Here we look at 18 crystals of three elements. Their minimum optical phonon frequency, longitudinal speed of sound and elastic constant C11 were calculated with PET-OMAD-S, using UPET, and are given in the table.

| crystal | structure | min. optical phonon at Γ (cm⁻¹) | longitudinal speed of sound (km/s) | C11 (GPa) |
|---|---|---|---|---|
| KZnAs | P6_3/mmc | 46.08 | 4.2 | 101 |
| Li2ZnGe | F-43m | 164.79 | 4.6 | 72 |
| Ca2MgSe3 | P-3m1 | 89.92 | 4.9 | 95 |
| SrAg2Ge2 | I4/mmm | 50.57 | 3.9 | 115 |
| LaOF | R-3m | 111.15 | 6.1 | 274 |
| AlCuSe2 | I-42d | 59.13 | 4.7 | 92 |
| Mg4SnN4 | P-43m | 188.44 | 7.5 | 227 |
| In2BSb3 | I-4m2 | 36.86 | 3.8 | 84 |
| Ni4Si3Ge | R3 | 108.57 | 5.5 | 234 |
| Nb3CN | R3m | 82.54 | 6.4 | 378 |
| TiRhSb | half-Heusler | 204.99 | 5.0 | 198 |
| KCdSb | P4/nmm | 40.62 | 2.9 | 49 |
| ScAsO4 | I4_1/amd | 96.66 | 7.4 | 241 |
| Tl3BiSe3 | R3m | 25.51 | 2.0 | 39 |
| YRu2Si2 | I4/mmm | 134.48 | 5.9 | 259 |
| LuPd2Pb | Heusler | 68.72 | 3.3 | 120 |
| Ti2VC3 | P-3m1 | 195.23 | 9.3 | 460 |
| ZnGa2Se4 | I-4 | 77.34 | 3.8 | 60 |

When we compare the longitudinal speed of sound with the minimum optical phonon frequency, we see that a higher longitudinal speed of sound usually comes with a higher minimum optical phonon frequency. This does not hold for Nb3CN and Li2ZnGe, though: the longitudinal speed of sound of Nb3CN is higher (6.4 km/s compared with 4.6 km/s), yet its minimum optical phonon frequency is lower than that of Li2ZnGe (82.54 cm⁻¹ compared with 164.79 cm⁻¹).